Mean nearest-neighbour distance, Drude plasma energy and product of resistivity and mean free path of crystals that contain rhenium

Calculated mean nearest-neighbour distance, Drude plasma energy and product of resistivity and mean free path for 6 crystals that contain rhenium (PBE, VASP). Mean atomic mass comes straight from the formula, not from the calculations.

```
crystal  structure  mean nearest-neighbour distance (Å)  Drude plasma energy (eV)  resistivity × mean free path (×10⁻¹⁶ Ω m²)  mean atomic mass (u)
Co3Re         Imm2                               2.5013                       4.8                                        7.19                  90.8
Ru5Re        P-62m                               2.6696                       6.0                                        8.00                 115.3
Ru2Re         Cmcm                               2.6753                       6.4                                        6.81                 129.5
RuRe         P-6m2                               2.6901                       6.8                                        5.86                 143.6
RuRe       WC type                               2.7002                       7.4                                        5.80                 143.6
Re2W        I4/mmm                               2.7001                       8.7                                        4.92                 185.4
```

- On the whole, crystals with a higher Drude plasma energy also have a larger mean nearest-neighbour distance, though not without exception.
- Re2W goes against this: its Drude plasma energy is higher than that of RuRe (WC type) (8.7 eV against 7.4 eV), yet its mean nearest-neighbour distance of 2.7001 Å is smaller than the 2.7002 Å of RuRe (WC type).
- Range of mean nearest-neighbour distance: from 2.5013 Å for Co3Re up to 2.7002 Å for RuRe (WC type).